### Table of effective electron mass, minimum direct gap and formation energy for crystals of space group R3m that contain tin

For 10 crystals of space group R3m that contain tin, effective electron mass, minimum direct gap and formation energy were computed using PBEsol in VASP, and the results are collected below. The mean atomic mass is not a calculated result. It follows directly from the formula.

```
crystal      electron mass (mₑ)  minimum direct gap (eV)  mean atomic mass (u)  formation energy (eV/atom)
Zn3CdSiSnO8                 0.2                      1.0                    42                     -1.6541
ZrSi3GeSnN8                 0.2                      1.0                    34                     -0.7074
HfSnPb2O6                   0.3                      3.0                    81                     -2.1286
Sn2AsP                      0.4                      0.9                    86                      0.0563
Zr2SnPbO6                   0.4                      2.6                    60                     -2.5682
ZrSnO3                      0.4                      2.7                    52                     -2.5656
CdSnS2                      0.5                      1.3                    74                     -0.3595
Zr2AuIrSn2                  0.6                      1.4                   135                     -0.7829
TiSnPb2O6                   0.9                      2.7                    68                     -1.9464
Ti2NiPtSn2                  1.4                      1.0                    98                     -0.7129
```

The formation energy ranges from -2.5682 eV/atom for Zr2SnPbO6 to 0.0563 eV/atom for Sn2AsP. The formation energy mostly runs against the minimum direct gap here, with some exceptions. Not every pair fits. HfSnPb2O6 has 3.0 eV for the minimum direct gap and Zr2SnPbO6 has 2.6 eV, but the formation energy of HfSnPb2O6 (-2.1286 eV/atom) is higher than that of Zr2SnPbO6 (-2.5682 eV/atom). CdSnS2 is a further exception: its minimum direct gap of 1.3 eV is larger than the 1.0 eV of Zn3CdSiSnO8, yet its formation energy, -0.3595 eV/atom, is higher than that of Zn3CdSiSnO8 (-1.6541 eV/atom). Averaged over the 5 crystals that contain oxygen, the formation energy is -2.1726 eV/atom, against -0.5013 eV/atom for the rest.